## Table of formation energy and band gap for crystals that contain yttrium

I ran PBE calculations in Quantum ESPRESSO for 8 crystals that contain yttrium, and the table gives the formation energy and band gap that came out of them. The mean atomic mass is given by the formula and does not depend on the calculations.

```
crystal            mean atomic mass (u)  formation energy (eV/atom)  band gap (eV)
YSc3O6 (R3)                       31.98                     -3.5016            4.3
La3YO6 (Cm)                       60.16                     -3.4028            3.9
La5Y3H8O8 (P-4m2)                 45.72                     -2.2230            2.6
LaY4P5 (R-3m)                     64.94                     -1.6445            0.0
YScInN3 (Cmcm)                    48.45                     -1.0545            0.9
Y2AlSi2 (Immm)                    52.19                     -0.7452            0.0
YScAl2In2N6 (C2)                  41.79                     -0.7449            1.5
YAgSi (P-62m)                     74.95                     -0.6245            0.0
```

As a tendency, the band gap falls as the formation energy rises in this table. Compare YScAl2In2N6 with LaY4P5. Although YScAl2In2N6 has the higher formation energy, -0.7449 eV/atom against -1.6445 eV/atom, its band gap of 1.5 eV is larger than that of LaY4P5, 0.0 eV. The 3 crystals that contain oxygen have a mean band gap of 3.6 eV, the others one of 0.5 eV.

As a rule, PBE gives band gaps that are smaller than measured ones. I should add that such calculations leave open whether each of these crystals can be made. Some of them exist only on paper.